Results for crystals of space group P-6m2 that contain sulfur: density and mean nearest-neighbour distance

The table below lists the density and mean nearest-neighbour distance of 7 crystals of space group P-6m2 that contain sulfur, calculated with r2SCAN+rVV10 in VASP.

| crystal | density (g/cm³) | mean nearest-neighbour distance (Å) |
|---|---|---|
| ZrMoTe2S2 | 6.19 | 2.694 |
| HfMoTe2S2 | 7.34 | 2.680 |
| TiMoTe2S2 | 5.80 | 2.595 |
| MnTeS | 5.34 | 2.568 |
| InS | 4.64 | 2.522 |
| Ga2TeS | 4.80 | 2.460 |
| BePbS2 | 4.70 | 2.341 |

If the crystals are compared in pairs, the one with the larger mean nearest-neighbour distance usually also has the higher density. ZrMoTe2S2 and HfMoTe2S2 go against this tendency. The mean nearest-neighbour distance is larger for ZrMoTe2S2 (2.694 Å) than for HfMoTe2S2 (2.680 Å), whereas the density of ZrMoTe2S2, 6.19 g/cm³, is lower than that of HfMoTe2S2, 7.34 g/cm³. The largest mean nearest-neighbour distance here is that of ZrMoTe2S2, 2.694 Å, and the smallest is found for BePbS2, 2.341 Å.